Table of maximum gap near the Fermi level and maximum atomic spin moment for point defects in crystals that contain yttrium

For 10 point defects in crystals that contain yttrium, the maximum gap near the Fermi level and maximum atomic spin moment were calculated with HSE06@PBE using GPAW, and the results are given below. The geometries are those obtained from an earlier relaxation with PBE.

```
crystal   crystal structure                                                                defect  max. gap near the Fermi level (eV)  max. spin moment of an atom (μB)
YAl3N4                 P3m1                                             C-doped, cell of 32 atoms                               1.546                              0.17
YAgO2              P6_3/mmc  Hg-doped, +1.2% biaxial strain in the (0001) plane, cell of 32 atoms                               1.732                              0.23
LaYGeO5                  Pc                                            As-doped, cell of 32 atoms                               1.902                              0.26
Y2P3H6F3               P321                                           F vacancy, cell of 41 atoms                               2.024                              0.10
YTaO4                  P2_1                                             N-doped, cell of 24 atoms                               2.452                              0.24
Y2O3                  P-3m1     N-doped, +1% biaxial strain in the (0001) plane, cell of 30 atoms                               2.745                              0.26
LaYNb2O8                 C2                                             N-doped, cell of 24 atoms                               2.772                              0.25
YNbO4                  C2/c                                                               6.25% N                               2.854                              0.24
Y2TaNbO8                 C2                                                               6.25% N                               2.967                              0.24
YClO                 P4/nmm                                          Cl vacancy, cell of 23 atoms                               4.268                              0.04
```

From these values, no systematic dependence of the maximum gap near the Fermi level on the maximum atomic spin moment can be identified.